This table collects calculated surface energy and work function for 10 films that contain platinum, obtained with r2SCAN as implemented in the unnamed plane-wave code.

| crystal | crystal structure | film | surface energy (J/m²) | work function (eV) |
|---|---|---|---|---|
| Ni2PtRu3(100) | Pmma | 5.6 Å | 2.6 | 4.904 |
| ThPt2B2C(100) | I4/mmm | 5.7 Å | 2.1 | 4.282 |
| Pt3Rh(111) | Cu3Au type | 6.7 Å | 1.9 | 5.628 |
| Pt3O4(111) | Pm-3n | 6.4 Å | 1.7 | 5.602 |
| Pd2Pt7(0001) | P-31m | 13.5 Å | 1.6 | 5.768 |
| Al6NiCuPt2(11-20) | P3m1 | 6.2 Å | 1.6 | 4.767 |
| PtSi(110) | Pnma | 4.5 Å | 1.5 | 5.064 |
| Pt4B(0001) | R-3m | 10.5 Å | 1.3 | 5.458 |
| BaPtSi3(100) | I4mm | 6.6 Å | 0.9 | 3.624 |
| PtAs(10-10) | NiAs type | 6.7 Å | 0.6 | 5.040 |

In this set of crystals, the work function does not follow the surface energy in any clear way. At 2.6 J/m², the surface energy of Ni2PtRu3(100) is the highest in the table, while PtAs(10-10) has the lowest, 0.6 J/m².